Using PET-OMAD-S in UPET 0.3.1, we computed the elastic constant C33 and Poisson's ratio of 10 crystals of space group P6_3/mmc. The table summarizes what came out.

```
crystal	C33 (GPa)	Poisson's ratio
KCuTe	33.6	0.2397
InAuO2	325.8	0.3661
AlAgO2	480.4	0.3305
Ti2Al3C4	345.2	0.2113
LiLaSi	60.3	0.2442
YAuO2	285.5	0.3086
Au	194.8	0.4357
LiZn3	139.8	0.2730
LiMgSn	69.1	0.3024
BaNa2	10.5	0.3889
```

Knowing the elastic constant C33 of a crystal in this set does not tell you much about its Poisson's ratio. Of the crystals listed, AlAgO2 has the highest elastic constant C33 (480.4 GPa) and BaNa2 has the lowest elastic constant C33 (10.5 GPa).